**The density of states near the Fermi level and work function of films with (10-10) faces**

The density of states near the Fermi level and work function of 12 films with (10-10) faces are given in the table below. None of these values is measured: each was calculated with RPBE in SIESTA. The geometries come from an earlier relaxation with PBE.

| crystal | crystal structure | film | DOS within 0.2 eV of the Fermi level (states/eV per atom) | work function (eV) |
|---|---|---|---|---|
| Ru(10-10) | hcp | 9.4 Å | 1.396 | 4.31 |
| HfNi2Sb(10-10) | P6_3/mmc | 3.7 Å | 1.088 | 3.05 |
| NbReSi(10-10) | P-62m | 5.9 Å | 0.997 | 4.02 |
| TaNb5N6(10-10) | P-62m | 4.4 Å | 0.832 | 3.23 |
| Co3Mo(10-10) | P6_3/mmc | 13.3 Å | 0.819 | 4.06 |
| CoCu(10-10) | P-3m1 | 8.7 Å | 0.688 | 4.47 |
| Mn3CdTe4(10-10) | P-3m1 | 11.0 Å | 0.565 | 4.59 |
| ZrTi2C3(10-10) | P-3m1 | 11.0 Å | 0.493 | 3.34 |
| Al(10-10) | – | 7 Å, Al at the surface | 0.445 | 3.92 |
| HfTa2O6(10-10) | P-3m1 | 12.6 Å | 0.373 | 2.89 |
| Hf2CrN3(10-10) | P-3m1 | 8.2 Å | 0.354 | 3.24 |
| Ta2NbN3(10-10) | P-62m | 17.7 Å | 0.297 | 3.92 |

Knowing the density of states near the Fermi level of a crystal in this table does not say much about its work function. Looking at the density of states near the Fermi level, the two ends of the range are Ru(10-10) at 1.396 states/eV per atom and Ta2NbN3(10-10) at 0.297 states/eV per atom.